## Films with (101) faces: surface energy, density of states near the Fermi level and work function

Listed here are 15 films with (101) faces together with their surface energy, density of states near the Fermi level and work function, each calculated with PBE in GPAW.

| crystal | crystal structure | film | surface energy (J/m²) | DOS within 0.2 eV of the Fermi level (states/eV per atom) | work function (eV) |
|---|---|---|---|---|---|
| Zr4CuHg(101) | P4/mmm | 9.3 Å | 1.69 | 1.041 | 3.3 |
| NaBi(101) | P4/mmm | 14.1 Å | 0.26 | 0.384 | 3.4 |
| NbNiSi(101) | P4_2/mmc | 13.2 Å | 1.55 | 0.914 | 3.5 |
| Zr2Ni(101) | I4/mcm | 8.2 Å | 1.75 | 1.266 | 3.5 |
| CsMn2P2(101) | I4/mmm | 7.4 Å | 0.75 | 0.438 | 3.6 |
| MgIn(101) | P4/mmm | 13.1 Å | 0.45 | 0.470 | 3.7 |
| HfWO4(101) | P4/mmm | 11.6 Å | 0.86 | 0.623 | 3.8 |
| KNi2S2(101) | I4/mmm | 7.3 Å | 0.30 | 0.906 | 4.2 |
| Ta2Ni(101) | I4/mcm | 7.7 Å | 2.73 | 1.199 | 4.3 |
| SrCo2As2(101) | I4/mmm | 3.7 Å | 0.97 | 1.506 | 4.4 |
| Al2Cu(101) | I4/mcm | 3.8 Å | 1.14 | 0.508 | 4.4 |
| LaCo2As2(101) | I4/mmm | 3.8 Å | 0.98 | 0.915 | 4.5 |
| CaCo2Ge2(101) | I4/mmm | 3.7 Å | 1.38 | 1.024 | 4.7 |
| MoGe2(101) | I4/mmm | 15.5 Å | 1.52 | 0.484 | 4.8 |
| NiRu(101) | P4/mmm | 6.4 Å | 2.01 | 1.560 | 5.0 |

- There is a general tendency for the density of states near the Fermi level to be higher in crystals whose surface energy is higher.
- The tendency does not hold for NbNiSi(101) and SrCo2As2(101). Although the surface energy of NbNiSi(101) is higher (1.55 J/m², compared with 0.97 J/m²), its density of states near the Fermi level of 0.914 states/eV per atom is lower than the 1.506 states/eV per atom of SrCo2As2(101).
- Another exception concerns MoGe2(101) and KNi2S2(101). Of the two, MoGe2(101) has the higher surface energy, 1.52 J/m² as opposed to 0.30 J/m². Its density of states near the Fermi level, however, is lower than that of KNi2S2(101), at 0.484 states/eV per atom against 0.906 states/eV per atom.
- Ta2Ni(101) shows the highest surface energy, 2.73 J/m², whereas NaBi(101) shows the lowest, 0.26 J/m².